## Calculated net spin moment per atom and density of states near the Fermi level for sheets that contain vanadium

The net spin moment per atom and density of states near the Fermi level below were calculated for 7 sheets that contain vanadium with r2SCAN, using VASP. Relaxation of the structures was done earlier with PBE+D3(BJ), not with the method used here.

| crystal | form | net moment per atom (μB) | DOS within 0.2 eV of the Fermi level (states/eV per atom) |
|---|---|---|---|
| VMo2Se2S4 | 2 layers | 0.084 | 0.22 |
| VMoTeS3 | 2 layers | 0.143 | 0.36 |
| ZrVTe2Se2 | 2 layers | 0.249 | 0.34 |
| HfVTe4 | 2 layers | 0.263 | 0.35 |
| VSe2 | 4 layers | 0.338 | 0.43 |
| TaVSnS6 | 2 layers | 0.196 | 0.53 |
| VS2 | 4 layers | 0.321 | 0.13 |

TaVSnS6 has the highest density of states near the Fermi level in the table, 0.53 states/eV per atom, and VS2 the lowest density of states near the Fermi level, 0.13 states/eV per atom. No clear trend connects density of states near the Fermi level with net spin moment per atom in this table.